None of the values below were measured. The minimum direct gaps of these 12 crystals that contain hydrogen were calculated with LAK in VASP 6.6.1. Structural relaxation was done beforehand, with PBE. Mean atomic mass comes straight from the formula rather than from the calculations.

```json
[
  {"crystal": "LiHF2 (R-3m)", "minimum direct gap (eV)": 8.68, "mean atomic mass (u)": 11.5},
  {"crystal": "CaGaGeH (P3m1)", "minimum direct gap (eV)": 1.46, "mean atomic mass (u)": 45.9},
  {"crystal": "AlH3Se3 (P2_12_12_1)", "minimum direct gap (eV)": 2.42, "mean atomic mass (u)": 38.1},
  {"crystal": "K2PtH6 (Fm-3m)", "minimum direct gap (eV)": 4.39, "mean atomic mass (u)": 31.0},
  {"crystal": "Li4H3IO3 (P2_1/m)", "minimum direct gap (eV)": 4.75, "mean atomic mass (u)": 18.7},
  {"crystal": "MgMoH2O5 (P-1)", "minimum direct gap (eV)": 4.59, "mean atomic mass (u)": 22.5},
  {"crystal": "AlH3S3 (P2_12_12_1)", "minimum direct gap (eV)": 3.44, "mean atomic mass (u)": 18.0},
  {"crystal": "AlH3O3 (P2_12_12_1)", "minimum direct gap (eV)": 6.53, "mean atomic mass (u)": 11.1},
  {"crystal": "Co2PbAs2H2O10 (C2/m)", "minimum direct gap (eV)": 1.65, "mean atomic mass (u)": 37.5},
  {"crystal": "TaNbH2O6 (R3)", "minimum direct gap (eV)": 3.47, "mean atomic mass (u)": 37.2},
  {"crystal": "Li4H3BrO3 (P2_1/m)", "minimum direct gap (eV)": 5.01, "mean atomic mass (u)": 14.4},
  {"crystal": "CsPH2O4 (P2_1/m)", "minimum direct gap (eV)": 5.51, "mean atomic mass (u)": 28.7}
]
```

Looking at minimum direct gap alone, LiHF2 leads with 8.68 eV, and CaGaGeH trails with 1.46 eV. By and large, the higher the mean atomic mass, the smaller the minimum direct gap. CsPH2O4 and AlH3S3 go against this tendency. CsPH2O4 has the higher mean atomic mass (28.7 u against 18.0 u), yet its minimum direct gap is larger than that of AlH3S3: 5.51 eV compared with 3.44 eV.